Computed maximum atomic spin moment, distance to the site's neighbours and substitution energy of selected point defects in crystals that contain oxygen

Calculations with rev-vdW-DF2 in VASP provided the maximum atomic spin moment, distance to the site's neighbours and substitution energy of the 6 point defects in crystals that contain oxygen in the table.

```
crystal    crystal structure                                                              defect  max. spin moment of an atom (μB)  mean distance to neighbours (Å)  substitution energy (eV)
AlClO                   Pmmn                                           F-doped, cell of 24 atoms                               0.1                             2.25                      3.34
PbO                   P4/nmm                                          Ga-doped, cell of 32 atoms                               0.2                             2.02                      0.25
MoO3                  P2_1/m                                          Nb-doped, cell of 32 atoms                               0.4                             1.92                     -0.23
CdH2O2                 P-3m1  Ag-doped, +1% biaxial strain in the (0001) plane, cell of 30 atoms                               0.4                             2.35                      2.82
CrInCl2O2               Pmm2                                           V-doped, cell of 24 atoms                               3.0                             2.06                     -0.77
MnH2O2                  C2/m                                          Co-doped, cell of 30 atoms                               4.5                             2.13                      1.47
```

With 2.35 Å, the distance to the site's neighbours of Ag-doped CdH2O2 is the largest in the set. With 1.92 Å, that of Nb-doped MoO3 is the smallest. A higher substitution energy is mostly accompanied by a larger distance to the site's neighbours in this table. One deviation concerns F-doped AlClO and Ag-doped CdH2O2: with 3.34 eV against 2.82 eV, F-doped AlClO has the higher substitution energy, yet its distance to the site's neighbours, 2.25 Å, is smaller than the 2.35 Å of Ag-doped CdH2O2. Energies are reported for neutral defects, with atoms added or removed relative to the pure elements.